The maximum gap near the Fermi level and maximum atomic spin moment of 15 point defects in crystals that contain fluorine are shown below. They were computed with GPAW at the HSE06@PBE level. All structures were first relaxed with PBE. The values were then calculated on these structures.

```json
[
  {"crystal": "RbBiF6", "crystal structure": "R-3", "defect": "F interstitial, +2% biaxial strain in the (0001) plane, cell of 25 atoms", "max. gap near the Fermi level (eV)": 5.259, "max. spin moment of an atom (μB)": 0.4},
  {"crystal": "BeF2", "crystal structure": "P3_121", "defect": "Be vacancy, cell of 26 atoms", "max. gap near the Fermi level (eV)": 6.611, "max. spin moment of an atom (μB)": 0.4},
  {"crystal": "CaClF", "crystal structure": "Pmmn", "defect": "12.5% Se, +1.2% biaxial strain in the (100) plane", "max. gap near the Fermi level (eV)": 4.116, "max. spin moment of an atom (μB)": 0.3},
  {"crystal": "CaMgF4", "crystal structure": "Cmmm", "defect": "Sb-doped, cell of 24 atoms", "max. gap near the Fermi level (eV)": 2.989, "max. spin moment of an atom (μB)": 0.3},
  {"crystal": "CaF2", "crystal structure": "Pnma", "defect": "Bi-doped, cell of 24 atoms", "max. gap near the Fermi level (eV)": 4.782, "max. spin moment of an atom (μB)": 0.3},
  {"crystal": "BaIF", "crystal structure": "P4/nmm", "defect": "Te-doped, cell of 24 atoms", "max. gap near the Fermi level (eV)": 3.063, "max. spin moment of an atom (μB)": 0.3},
  {"crystal": "SrCaF4", "crystal structure": "P4/mmm", "defect": "Bi-doped, cell of 24 atoms", "max. gap near the Fermi level (eV)": 5.150, "max. spin moment of an atom (μB)": 0.3},
  {"crystal": "NaBiCl2F2", "crystal structure": "P4mm", "defect": "Se-doped, cell of 24 atoms", "max. gap near the Fermi level (eV)": 1.756, "max. spin moment of an atom (μB)": 0.3},
  {"crystal": "Ca3PbF8", "crystal structure": "Cmmm", "defect": "O-doped, cell of 24 atoms", "max. gap near the Fermi level (eV)": 3.860, "max. spin moment of an atom (μB)": 0.3},
  {"crystal": "Y2P3H6F3", "crystal structure": "P321", "defect": "H vacancy, cell of 41 atoms", "max. gap near the Fermi level (eV)": 1.845, "max. spin moment of an atom (μB)": 0.3},
  {"crystal": "KBe2BO3F2", "crystal structure": "R32", "defect": "Si-doped, cell of 36 atoms", "max. gap near the Fermi level (eV)": 3.053, "max. spin moment of an atom (μB)": 0.3},
  {"crystal": "Cs2Tl2Cl3F3", "crystal structure": "R3m", "defect": "Si-doped, cell of 30 atoms", "max. gap near the Fermi level (eV)": 1.545, "max. spin moment of an atom (μB)": 0.3},
  {"crystal": "CdPtF6", "crystal structure": "R-3", "defect": "Bi-doped, cell of 32 atoms", "max. gap near the Fermi level (eV)": 2.614, "max. spin moment of an atom (μB)": 0.2},
  {"crystal": "AlF3", "crystal structure": "Cmcm", "defect": "F vacancy (site 4 of 4), cell of 23 atoms", "max. gap near the Fermi level (eV)": 5.911, "max. spin moment of an atom (μB)": 0.1},
  {"crystal": "BaCaF4", "crystal structure": "R-3m", "defect": "Lu-doped, cell of 24 atoms", "max. gap near the Fermi level (eV)": 6.891, "max. spin moment of an atom (μB)": 0.0}
]
```

The smallest maximum gap near the Fermi level is found for Si-doped Cs2Tl2Cl3F3, with 1.545 eV. The largest is found for Lu-doped BaCaF4, with 6.891 eV. These crystals show no clear trend in the maximum atomic spin moment with the maximum gap near the Fermi level. The mean maximum gap near the Fermi level is 2.472 eV for the 3 crystals that contain chlorine. It is 4.336 eV for the rest.